For a first look at crystals that contain nitrogen, the table shows the band gaps of 11 of them, as calculated with PBEsol in GPAW. Keep in mind that the structures were first relaxed with PBE, and only then were the values calculated with another method. The mean atomic mass is worked out from the formula, not from the calculations. As a rule, PBEsol gives band gaps that are smaller than measured.

| crystal | structure | mean atomic mass (u) | band gap (eV) |
|---|---|---|---|
| HfWN2 | P-3m1 | 97.59 | 0.000 |
| Zr3Hf3C2N4 | Amm2 | 74.10 | 0.000 |
| CdSnN2 | P3m1 | 64.78 | 0.000 |
| GaIn3N4 | P3m1 | 58.78 | 0.000 |
| GaIn2N3 | Cmc2_1 | 56.90 | 0.190 |
| Si2PbN4 | Pm | 45.63 | 0.781 |
| YGa3N4 | Cm | 44.26 | 1.194 |
| Sc3InN4 | P-43m | 38.21 | 2.092 |
| Sc4InN5 | C2/m | 36.47 | 0.707 |
| MgSi2GeN4 | I-4 | 26.14 | 0.000 |
| ScAlN2O8 | C2 | 19.00 | 3.876 |

There is a tendency here: a higher mean atomic mass usually goes along with a smaller band gap. The trend is not followed by Si2PbN4 and MgSi2GeN4. The mean atomic mass of Si2PbN4 is higher (45.63 u, against 26.14 u for MgSi2GeN4), while the band gap of Si2PbN4, at 0.781 eV, is larger than the 0.000 eV of MgSi2GeN4. If you take only the 3 crystals that contain scandium, their band gap averages 2.225 eV, compared with 0.271 eV for the rest.